For 18 crystals that contain tin, the density, formation energy and mean nearest-neighbour distance were calculated with SevenNet-0, using SevenNet, and are listed in the table.

| crystal | structure | density (g/cm³) | formation energy (eV/atom) | mean nearest-neighbour distance (Å) |
|---|---|---|---|---|
| Si14GeSn | Amm2 | 2.86 | 0.0214 | 2.376 |
| Si8GeSn | R3m | 3.16 | 0.0531 | 2.384 |
| MgSnAs2 | I-42d | 4.24 | −0.3297 | 2.647 |
| CsSnI3 | cubic perovskite | 4.24 | −1.0898 | 3.400 |
| Si5Sn3 | R3 | 4.40 | 0.3063 | 2.489 |
| Sr6GeSnO2 | P4/mmm | 4.59 | −1.4917 | 2.778 |
| NaSn2 | Fd-3m | 4.68 | −0.0444 | 3.089 |
| TiSi2SnO8 | Pmmn | 4.95 | −2.3978 | 1.821 |
| SrZr2SnO6 | P4/mmm | 5.46 | −2.7600 | 2.266 |
| Ge2Sn2TeSe3 | P4/mmm | 5.86 | −0.2724 | 2.971 |
| Zn2SnO4 | Cmmm | 6.08 | −1.5156 | 1.986 |
| NbInSn2O6 | P4/mmm | 6.30 | −1.6047 | 2.176 |
| ZrTiSnPbO6 | Pmm2 | 6.47 | −2.3987 | 2.031 |
| ZnIn6SnN8 | P3m1 | 6.56 | 0.0514 | 2.111 |
| HgSnPb2S4 | P2/m | 7.13 | −0.3458 | 2.851 |
| V6SnSb | Pm-3 | 7.47 | −0.1028 | 2.489 |
| Sn2Bi2O7 | Fd-3m | 8.23 | −1.5218 | 2.158 |
| FeCu2Sn | Amm2 | 8.84 | 0.0512 | 2.583 |

The density ranges from 2.86 g/cm³ for Si14GeSn to 8.84 g/cm³ for FeCu2Sn. No clear trend links the mean nearest-neighbour distance to the density in the data shown. The mean density is 3.84 g/cm³ among the 4 crystals that contain silicon and 6.15 g/cm³ among those that do not.